Change in volume per atom and distance to the site's neighbours of point defects in crystals that contain sulfur

Listed below are 13 point defects in crystals that contain sulfur together with their change in volume per atom and distance to the site's neighbours. These values were obtained from calculations with PET-OMat-S performed in UPET.

```
crystal      crystal structure                                                               defect  change in volume (%)  mean distance to neighbours (Å)
Cu2ZnSnS4                  I-4                                           Ru-doped, cell of 40 atoms                   0.0                            2.263
AlCuS2                   I-42d                                           Ni-doped, cell of 32 atoms                  −0.5                            2.264
WS3                  ReO3 type                                           Mo-doped, cell of 32 atoms                   0.0                            2.344
ZnCuS2                    P3m1                        25% P, +2% biaxial strain in the (0001) plane                  −0.2                            2.354
ZnS                     P6_3mc                                           Ge-doped, cell of 48 atoms                   0.9                            2.461
Zn2SeS                   P-4m2                                                               25% Mn                   1.7                            2.469
BaAl2Se2S2                Cccm                                                               25% As                   0.1                            2.476
Cu2HgGeS4                I-42m  In-doped, +1.5% biaxial strain in the (001) plane, cell of 32 atoms                   0.4                            2.555
Cd3Hg3Se4S2               P3m1                                                             8.33% Sb                   1.1                            2.746
CdZnS2                  Cmc2_1                      25% Sb, −2% biaxial strain in the (10-10) plane                   0.8                            2.761
ZrWS4                       Pc                                                             12.5% Sb                   6.4                            3.066
SnPb3S4                 P4/mmm                                                                25% I                  12.6                            3.203
Pb7SeS6                   R-3m                                                             5.56% Br                   1.5                            3.228
```

The largest change in volume per atom in the table was found for SnPb3S4 with 25% I (12.6 %), the smallest for Ni-doped AlCuS2 (−0.5 %). In most cases, a larger distance to the site's neighbours was accompanied by a larger change in volume per atom. This did not hold for CdZnS2 with 25% Sb and Zn2SeS with 25% Mn. The distance to the site's neighbours of CdZnS2 with 25% Sb, 2.761 Å, exceeded that of Zn2SeS with 25% Mn, 2.469 Å, but the change in volume per atom of CdZnS2 with 25% Sb was smaller, at 0.8 % against 1.7 %. The crystals SnPb3S4 with 25% I and Pb7SeS6 with 5.56% Br had nearly the same distance to the site's neighbours (3.203 Å and 3.228 Å) but clearly different values of change in volume per atom (12.6 % and 1.5 %).